With optB88-vdW in VASP, the net spin moments per atom were calculated for 15 crystals of space group P4/mmm. The results are listed in the table. A separate method, PBE, was used earlier to relax the structures. No calculation gives the mean atomic mass. It is read from the formula.

```json
[
  {"crystal": "FeNi6Pt", "mean atomic mass (u)": 75.39, "net moment per atom (μB)": 0.83},
  {"crystal": "KLaRu2O6", "mean atomic mass (u)": 47.61, "net moment per atom (μB)": 0.07},
  {"crystal": "LaYFe2O6", "mean atomic mass (u)": 43.55, "net moment per atom (μB)": 0.54},
  {"crystal": "Mn3Fe4Pt", "mean atomic mass (u)": 72.91, "net moment per atom (μB)": 1.78},
  {"crystal": "LiLaRu2O6", "mean atomic mass (u)": 44.40, "net moment per atom (μB)": 0.11},
  {"crystal": "Fe2Co2N", "mean atomic mass (u)": 48.71, "net moment per atom (μB)": 1.52},
  {"crystal": "Sr2TiRuO6", "mean atomic mass (u)": 42.02, "net moment per atom (μB)": 0.07},
  {"crystal": "NaLaRu2O6", "mean atomic mass (u)": 46.00, "net moment per atom (μB)": 0.08},
  {"crystal": "Fe4Co3Pt", "mean atomic mass (u)": 74.41, "net moment per atom (μB)": 2.11},
  {"crystal": "KTi2FeO6", "mean atomic mass (u)": 28.67, "net moment per atom (μB)": 0.50},
  {"crystal": "Mn6GaAuC2", "mean atomic mass (u)": 62.03, "net moment per atom (μB)": 1.42},
  {"crystal": "CoCu6Ag", "mean atomic mass (u)": 68.51, "net moment per atom (μB)": 0.13},
  {"crystal": "FeNi", "mean atomic mass (u)": 57.27, "net moment per atom (μB)": 1.60},
  {"crystal": "Mn2Fe4CoPt", "mean atomic mass (u)": 73.41, "net moment per atom (μB)": 2.11},
  {"crystal": "MnFe4Co2Pt", "mean atomic mass (u)": 73.91, "net moment per atom (μB)": 2.08}
]
```

For LiLaRu2O6 0.11 μB, NaLaRu2O6 0.08 μB, KLaRu2O6 0.07 μB, a single element moves down its group. Each step lowers the net spin moment per atom. Crystals with a higher mean atomic mass mostly have a larger net spin moment per atom as well. This is a tendency, not a strict rule. KLaRu2O6 is an exception. Its mean atomic mass is higher than that of KTi2FeO6 (47.61 u against 28.67 u). Yet its net spin moment per atom, 0.07 μB, is smaller than that of KTi2FeO6, 0.50 μB. The same kind of deviation is also seen when FeNi6Pt is compared with Mn3Fe4Pt. A higher mean atomic mass is computed for FeNi6Pt (75.39 u against 72.91 u). Even so, a smaller net spin moment per atom is computed for FeNi6Pt (0.83 μB) than for Mn3Fe4Pt (1.78 μB). Averaged over the 6 crystals that contain oxygen, the net spin moment per atom is 0.23 μB. Averaged over the others, it is 1.51 μB. Nearly equal mean atomic mass does not mean equal net spin moment per atom here. FeNi6Pt has 75.39 u and 0.83 μB. Fe4Co3Pt has 74.41 u and 2.11 μB.